### Calculated elastic constant C12 and density of states near the Fermi level of elemental crystals

For 11 elemental crystals, the elastic constant C12 and density of states near the Fermi level were calculated with revPBE using SIESTA, and the results are given in the following table.

| crystal | C12 (GPa) | DOS within 0.2 eV of the Fermi level (states/eV per atom) |
|---|---|---|
| Pd (fcc) | 143.7 | 2.3 |
| Pt (fcc) | 216.6 | 1.9 |
| V (bcc) | 135.9 | 1.8 |
| Ti (fcc) | 99.6 | 1.8 |
| Ni (fcc) | 142.5 | 1.7 |
| Nb (bcc) | 129.7 | 1.6 |
| Al (hcp) | 62.3 | 0.4 |
| Mg (hcp) | 24.1 | 0.4 |
| Cu (fcc) | 117.3 | 0.3 |
| Au (fcc) | 119.6 | 0.3 |
| Hg (I4/mmm) | 24.7 | 0.2 |

On the whole, where the density of states near the Fermi level was higher, the elastic constant C12 was higher too. One exception was Ti, whose density of states near the Fermi level of 1.8 states/eV per atom was higher than the 1.6 states/eV per atom of Nb, while its elastic constant C12, 99.6 GPa, was lower than that of Nb, 129.7 GPa. The tendency was likewise broken by Al relative to Cu. With 0.4 states/eV per atom, the density of states near the Fermi level of Al was higher than the 0.3 states/eV per atom of Cu, whereas the elastic constant C12 of Al was lower, at 62.3 GPa compared with 117.3 GPa. No crystal in the table exceeded Pd in density of states near the Fermi level (2.3 states/eV per atom), and none fell below Hg (0.2 states/eV per atom).